We consider here 13 crystals of three elements, whose Young's modulus, formation energy, density and volume per atom were computed with PET-MAD-S 1.6 in UPET 0.3.1 and are listed in the table that follows.

| crystal | structure | Young's modulus (GPa) | formation energy (eV/atom) | density (g/cm³) | volume per atom (Å³) |
|---|---|---|---|---|---|
| Ag3PSe4 | Pmn2_1 | 36 | -0.17 | 5.7 | 24.3 |
| Ga2CdS4 | Ama2 | 53 | -0.82 | 3.9 | 23.0 |
| Si4GeSn | C222_1 | 112 | 0.08 | 3.7 | 22.8 |
| Zr4Se3S5 | P1 | 92 | -1.64 | 4.8 | 22.2 |
| Nb4WMo3 | I4/mmm | 157 | -0.07 | 10.4 | 16.9 |
| CdCuAg | Imma | 78 | 0.06 | 9.4 | 16.7 |
| Ta2WMo2 | C2/m | 207 | -0.08 | 14.8 | 16.6 |
| TiTaW2 | Pmmm | 155 | -0.07 | 15.0 | 16.5 |
| ZrTi3Si4 | Pmmm | 135 | -0.51 | 4.7 | 15.4 |
| Na3LuF6 | P2_1/c | 56 | -3.55 | 4.4 | 13.5 |
| LaAl3C3 | P6_3/mmc | 269 | -0.31 | 4.5 | 13.4 |
| Hf5C2N3 | R-3m | 375 | -1.66 | 13.3 | 12.0 |
| Sc3In2N5 | I4/mmm | 315 | -1.29 | 6.1 | 11.9 |

A higher Young's modulus tends to go with a smaller volume per atom in this table. Compare Nb4WMo3 with Na3LuF6. With 157 GPa against 56 GPa, Nb4WMo3 has a higher Young's modulus, yet its volume per atom of 16.9 Å³ is larger than the 13.5 Å³ of Na3LuF6.